## Results for crystals that contain selenium: maximum atomic spin moment and formation energy

This table contains maximum atomic spin moment and formation energy of 14 crystals that contain selenium. The values come from PBEsol calculations run in VASP.

| crystal | structure | max. spin moment of an atom (μB) | formation energy (eV/atom) |
|---|---|---|---|
| Cr3PtTe3Se | P3m1 | 3.26 | −0.015 |
| RbMn2AsSe | I-4m2 | 3.87 | −0.019 |
| FeCu5Se6 | P3m1 | 1.60 | −0.083 |
| CdFeSeS | Cm | 3.00 | −0.268 |
| Mn5SeS4 | Cm | 4.19 | −0.321 |
| VSe | NiAs type | 1.81 | −0.505 |
| MgMnTeSe | Cm | 4.17 | −0.543 |
| MgCr4CdSe8 | F-43m | 2.96 | −0.590 |
| Al4FeHgSe8 | F-43m | 3.23 | −0.622 |
| TiCrCuSe4 | Ima2 | 2.79 | −0.701 |
| La2AlFeSe6 | Fm-3m | 2.00 | −0.985 |
| CeCu2BiSe2O2 | P4mm | 0.80 | −1.310 |
| Eu2TeSe | P4/mmm | 6.59 | −1.851 |
| Sr2Fe2Se2OF2 | I4/mmm | 3.30 | −2.010 |

In this table, maximum atomic spin moment and formation energy appear unrelated. Separating the 3 crystals that contain tellurium from the others gives mean maximum atomic spin moments of 4.67 μB and 2.69 μB, respectively.